The table below gives the electron affinity and minimum direct gap of 15 films that contain zinc, calculated with LDA in SIESTA. All crystal structures were relaxed beforehand with PBE.

```
crystal	crystal structure	film	electron affinity (eV)	minimum direct gap (eV)
Mg3ZnO4(100)	I4/mmm	4.3 Å	2.680	2.88
ZnCd4Te5(100)	Imm2	4.6 Å	3.408	2.17
ZnSe(10-10)	wurtzite	3.5 Å	3.425	2.50
MgZn4S5(11-20)	R3m	7.8 Å	3.458	2.82
ZnTe(11-20)	wurtzite	6.5 Å	3.461	2.31
Zn2Hg3Te3Se2(11-20)	R3m	4.5 Å	3.728	1.87
Zn3Cd3TeSe3S2(10-10)	P31m	6.3 Å	3.845	2.08
MgZnO2(11-20)	R-3m	9.1 Å	3.902	1.11
ZnCdSb4(110)	F222	4.6 Å	3.994	0.24
Zn4CdS5(100)	I-4m2	7.8 Å	4.034	2.15
Zn3Cd2SeS4(11-20)	R3m	8.0 Å	4.268	2.06
ZnHg2SeS2(11-20)	P3m1	8.3 Å	4.779	1.18
InGaZnO4(11-20)	R3m	5.0 Å	5.099	1.15
ZnGeO3(11-20)	R-3	7.6 Å	5.836	1.66
ZnSnO3(11-20)	R3c	8.0 Å	6.210	0.82
```

The minimum direct gap ranges from 0.24 eV for ZnCdSb4(110) to 2.88 eV for Mg3ZnO4(100). Crystals with a larger electron affinity tend to have a smaller minimum direct gap. ZnGeO3(11-20) is an exception: its electron affinity is larger than that of ZnCdSb4(110) (5.836 eV against 3.994 eV), yet its minimum direct gap is larger (1.66 eV against 0.24 eV). Zn4CdS5(100) and Zn2Hg3Te3Se2(11-20) likewise break the trend. The electron affinity of Zn4CdS5(100) is larger, at 4.034 eV compared with 3.728 eV, whereas its minimum direct gap is larger: 2.15 eV against 1.87 eV for Zn2Hg3Te3Se2(11-20).